Values of band gap and electron affinity for films with (10-10) faces

The table lists 6 films with (10-10) faces together with their band gap and electron affinity. All values were calculated with PBEsol in SIESTA 5.4.2.

```
crystal         crystal structure                     film  band gap (eV)  electron affinity (eV)
Sn(10-10)                P6_3/mmc          4.0 Å, H-capped            1.4                   3.478
Pb6SeS5(10-10)              P-3m1                    7.3 Å            0.9                   4.128
InN(10-10)               wurtzite                    9.3 Å            0.5                   4.772
AlIn3N4(10-10)                  –  12 Å, Al at the surface            0.5                   4.673
LaCl3(10-10)               P6_3/m                   13.2 Å            3.8                   3.667
MgO(10-10)               wurtzite                   14.3 Å            2.9                   2.345
```

The electron affinity and the band gap tend to move in opposite directions. A crystal with a larger electron affinity usually has a smaller band gap. Not every pair fits. Compare LaCl3(10-10) (electron affinity 3.667 eV, band gap 3.8 eV) with Sn(10-10) (electron affinity 3.478 eV, band gap 1.4 eV). The electron affinity is larger for LaCl3(10-10), and yet the band gap is larger.